Crystals that contain selenium: Young's modulus, density and mean nearest-neighbour distance

For 14 crystals that contain selenium, the Young's modulus, density and mean nearest-neighbour distance were calculated with Stillinger-Weber, using LAMMPS 22 Jul 2025. The results are collected in the table that follows.

```
crystal              Young's modulus (GPa)  density (g/cm³)  mean nearest-neighbour distance (Å)
Zn4TeSe2S (Cm)                       88.71              5.1                               2.4337
ZnCd5Se4S2 (R3)                      85.33              5.4                               2.4978
Zn6Te4SeS (P3)                       79.71              5.4                               2.4938
Zn2CdHgSeS3 (Pm)                     77.72              5.6                               2.4223
Cd4TeSe2S (P1)                       74.20              5.6                               2.5973
Cd4TeSe2S (Cm)                       73.75              5.6                               2.6005
Cd3Hg2Se3S2 (R3m)                    73.30              6.5                               2.5663
Zn3HgTe2Se2 (Cm)                     68.83              6.3                               2.5495
Zn5Te4Se (Cm)                        65.46              5.6                               2.5696
ZnHgSe2 (P3m1)                       60.59              7.0                               2.4970
Cd3HgTe2SeS (Cm)                     59.14              6.3                               2.6294
Hg8Se3S5 (P3m1)                      58.92              7.9                               2.5527
Cd10Hg2Te10SeS (P1)                  53.50              6.2                               2.7209
Zn3Hg3Te5Se (P31m)                   46.68              7.0                               2.6248
```

The table points to an inverse tendency: the density mostly declines as the Young's modulus grows. The tendency does not hold everywhere. For Cd3Hg2Se3S2, the Young's modulus is 73.30 GPa, above the 53.50 GPa of Cd10Hg2Te10SeS, but the density of Cd3Hg2Se3S2, 6.5 g/cm³, is higher than that of Cd10Hg2Te10SeS, 6.2 g/cm³. The Young's modulus ranges from 46.68 GPa for Zn3Hg3Te5Se to 88.71 GPa for Zn4TeSe2S. Averaged over the 8 crystals that contain mercury, the Young's modulus is 62.34 GPa. For the remainder, the average is 77.86 GPa. A close match in Young's modulus does not guarantee a close match in density. Cd3HgTe2SeS and Hg8Se3S5 lie at 59.14 GPa and 58.92 GPa in the one, yet at 6.3 g/cm³ and 7.9 g/cm³ in the other.

Not every crystal in this list is known to be obtainable, and calculations of this sort cannot decide the question. A few exist only on paper.